For 19 films with (11-20) faces that contain selenium I give here the electron affinity and minimum direct gap. The values come from my own calculations with PBEsol, run in Quantum ESPRESSO.

| crystal | crystal structure | film | electron affinity (eV) | minimum direct gap (eV) |
|---|---|---|---|---|
| InAgSe2(11-20) | P3m1 | 4.3 Å | 3.9 | 1.90 |
| Zn2TeSe(11-20) | P3m1 | 8.3 Å | 3.6 | 1.94 |
| GeSb2Se4(11-20) | R-3m | 7.7 Å | 4.2 | 0.58 |
| ZnHgSeS(11-20) | P3m1 | 10.1 Å | 4.6 | 1.02 |
| Mg3Hg2SeS4(11-20) | R3m | 6.2 Å | 4.0 | 1.69 |
| Pb4SeS3(11-20) | R-3m | 4.2 Å | 3.1 | 1.75 |
| MgZn3CdSe5(11-20) | R3m | 4.1 Å | 3.5 | 2.46 |
| Pb5Te4Se(11-20) | R-3m | 4.5 Å | 3.6 | 1.16 |
| GeSnSeS(11-20) | R3m | 6.0 Å | 4.1 | 0.60 |
| GeSe(11-20) | R3m | 3.9 Å | 4.0 | 1.13 |
| Tl3AsSe3(11-20) | R3m | 9.7 Å | 3.6 | 1.04 |
| MgCdSe2(11-20) | R-3m | 7.9 Å | 4.5 | 0.55 |
| ZnCdHgSe3(11-20) | P3m1 | 8.4 Å | 4.5 | 1.12 |
| ZnCd3Se2S2(11-20) | R3m | 4.1 Å | 3.8 | 2.11 |
| Sn2TeSe(11-20) | R-3m | 4.3 Å | 3.7 | 1.12 |
| K4TeSe(11-20) | R-3m | 8.3 Å | 2.1 | 1.72 |
| Sn5Se4S(11-20) | R-3m | 4.2 Å | 3.6 | 1.18 |
| CdHg4Te4Se(11-20) | R3m | 9.1 Å | 4.3 | 0.69 |
| CdSnTeSe(11-20) | R3m | 4.3 Å | 3.7 | 1.88 |

I find the largest minimum direct gap for MgZn3CdSe5(11-20) and the smallest for MgCdSe2(11-20), at 2.46 eV and 0.55 eV respectively. On the whole, the electron affinity is smaller where the minimum direct gap is larger. The electron affinity of Mg3Hg2SeS4(11-20) is larger than that of Tl3AsSe3(11-20) (4.0 eV against 3.6 eV), even though Mg3Hg2SeS4(11-20) has the larger minimum direct gap (1.69 eV against 1.04 eV). The 3 crystals that contain germanium have a mean minimum direct gap of 0.77 eV. The others average 1.46 eV.